Listed below are net spin moment per atom and density of states near the Fermi level for 9 crystals of space group Pm. None of the values is measured, since all come from PBEsol calculations in VASP 6.6.1. The crystal structures were relaxed beforehand with PBE.

| crystal | net moment per atom (μB) | DOS within 0.2 eV of the Fermi level (states/eV per atom) |
|---|---|---|
| TaVSe5 | 0.10 | 0.72 |
| Hf2Ta3MnSb2 | 0.11 | 0.72 |
| Co2Pd4SiGe2 | 0.18 | 0.61 |
| AlFe3Mo3Ge | 0.75 | 0.83 |
| GaFe3Mo3Ge | 0.77 | 0.73 |
| Fe3Mo3GeSn | 0.81 | 0.68 |
| NaLiMn2Se4 | 1.00 | 0.42 |
| NaLiMn2S4 | 1.00 | 0.54 |
| NaLiMn2Te4 | 1.01 | 0.46 |

The data show a tendency for the net spin moment per atom and the density of states near the Fermi level to move in opposite directions. A crystal with a larger net spin moment per atom mostly has a lower density of states near the Fermi level. A counterexample is found in AlFe3Mo3Ge and TaVSe5. With 0.75 μB against 0.10 μB, AlFe3Mo3Ge has the larger net spin moment per atom. With 0.83 states/eV per atom against 0.72 states/eV per atom, its density of states near the Fermi level is still higher than that of TaVSe5.